Below are ionisation energy and electron affinity for 7 films that contain oxygen. All numbers come from our own LDA calculations in SIESTA 5.4.2. We take structures that were relaxed beforehand with PBEsol, not with the method of these calculations.

<table>
<tr><th>crystal</th><th>crystal structure</th><th>film</th><th>ionisation energy (eV)</th><th>electron affinity (eV)</th></tr>
<tr><td>LiMnPO4(100)</td><td>I-4</td><td>7.2 Å</td><td>5.9</td><td>4.51</td></tr>
<tr><td>ScInO3(100)</td><td>C2/m</td><td>17.2 Å</td><td>6.3</td><td>4.32</td></tr>
<tr><td>SrNiO2(001)</td><td>Cmcm</td><td>7.4 Å</td><td>3.2</td><td>3.08</td></tr>
<tr><td>Mg2Zn3CdO6(10-10)</td><td>P31m</td><td>9.9 Å</td><td>5.8</td><td>4.19</td></tr>
<tr><td>Ta2O5(010)</td><td>Pmmn</td><td>19.5 Å</td><td>5.8</td><td>5.04</td></tr>
<tr><td>LiNiO2(100)</td><td>C2/m</td><td>9.5 Å</td><td>6.5</td><td>6.41</td></tr>
<tr><td>Mg4ZnO5(010)</td><td>Immm</td><td>4.2 Å</td><td>5.2</td><td>2.27</td></tr>
</table>

LiNiO2(100) has the highest ionisation energy in the table, at 6.5 eV, and SrNiO2(001) the lowest, at 3.2 eV. The table shows the electron affinity mostly following the ionisation energy: higher ionisation energy, larger electron affinity. ScInO3(100) and Ta2O5(010) do not fit the tendency. With the higher ionisation energy (6.3 eV against 5.8 eV), ScInO3(100) still has the smaller electron affinity (4.32 eV against 5.04 eV).